Calculated band gap and volume per atom for crystals of space group C2 that contain germanium

In this exercise we look at 11 crystals of space group C2 that contain germanium. For each one, the band gap and volume per atom were calculated with PBE, using VASP.

```
crystal      band gap (eV)  volume per atom (Å³)
Zr2GeO6                4.5                21.633
ZrTiGe4O12             3.3                14.055
Ge3SeS5                2.0                30.671
Zr3Si2GeN8             1.7                12.413
CsGeI2Br               1.5                40.734
Mg3HgGe2Se8            0.9                27.261
MgHg3Ge2Se8            0.5                27.926
Ta2NbSi4Ge2            0.0                15.248
ZrHfSi2Ge2             0.0                17.251
W2MoSiGe5              0.0                15.144
Co4SiGe7               0.0                14.364
```

If we sort by volume per atom, CsGeI2Br comes out on top with 40.734 Å³ and Zr3Si2GeN8 ends up last with 12.413 Å³. If we sort the crystals by band gap, the volume per atom values come out in no recognisable order. The 5 crystals that contain silicon have a mean volume per atom of 14.884 Å³. For the others, the mean is 27.047 Å³.

PBE usually gives volumes slightly larger than measured, and so densities slightly too low.